This table covers 6 crystals that contain tin. The columns give density of states near the Fermi level, Fermi velocity and formation energy, calculated with RPBE in GPAW.

```
crystal  structure  DOS within 0.2 eV of the Fermi level (states/eV per atom)  mean Fermi velocity (×10⁵ m/s)  formation energy (eV/atom)
AgAu2Sn      F-43m                                                       0.28                            9.49                      -0.024
AgPd2Sn      F-43m                                                       0.43                            8.59                      -0.237
FeSn2       P4/mmm                                                       0.57                            3.43                       0.155
Cu2AgSn      P-6m2                                                       0.45                            8.56                       0.167
Ni2AgSn      F-43m                                                       0.66                            5.45                       0.121
Co2AgSn      F-43m                                                       1.32                            2.17                       0.358
```

Where the Fermi velocity is higher, the formation energy is mostly lower. AgAu2Sn and AgPd2Sn break the trend. The Fermi velocity is higher for AgAu2Sn (9.49 ×10⁵ m/s) than for AgPd2Sn (8.59 ×10⁵ m/s). The formation energy is higher for AgAu2Sn (-0.024 eV/atom) than for AgPd2Sn (-0.237 eV/atom). The formation energy is highest for Co2AgSn (0.358 eV/atom) and lowest for AgPd2Sn (-0.237 eV/atom).